Using MACE-MPA-0 as implemented in MACE 0.3.16, we computed the longitudinal speed of sound and volume per atom of 9 crystals of space group Imm2 that contain oxygen. The table below summarizes these values. It should be kept in mind that the calculations say nothing about whether each of these crystals can actually be made, and some are known only on paper.

| crystal | longitudinal speed of sound (km/s) | volume per atom (Å³) |
|---|---|---|
| MgZnAl2Ga2O8 | 7.753 | 10.259 |
| V2SiSnO8 | 8.435 | 10.307 |
| ZnAl2Ga2CdO8 | 6.833 | 10.821 |
| NbRhIr2O8 | 6.047 | 11.420 |
| LiLaRu2O6 | 5.762 | 11.657 |
| ScGa2InO6 | 6.819 | 11.691 |
| HfTi2NbO8 | 6.736 | 11.721 |
| CaZn6O7 | 5.680 | 13.088 |
| CsRbAl2As2O7 | 4.411 | 19.002 |

- The values of the longitudinal speed of sound span from 4.411 km/s, found for CsRbAl2As2O7, to 8.435 km/s, found for V2SiSnO8.
- There is a broad tendency for the longitudinal speed of sound to be lower in crystals whose volume per atom is larger.
- The trend does not hold for ScGa2InO6 and NbRhIr2O8. Although the volume per atom of ScGa2InO6, 11.691 Å³, is larger than that of NbRhIr2O8, 11.420 Å³, its longitudinal speed of sound is higher, at 6.819 km/s against 6.047 km/s.
- HfTi2NbO8 and LiLaRu2O6 likewise do not follow the pattern: with a volume per atom of 11.721 Å³, HfTi2NbO8 lies above LiLaRu2O6 at 11.657 Å³, but the longitudinal speed of sound of HfTi2NbO8, 6.736 km/s, is higher than the 5.762 km/s found for LiLaRu2O6.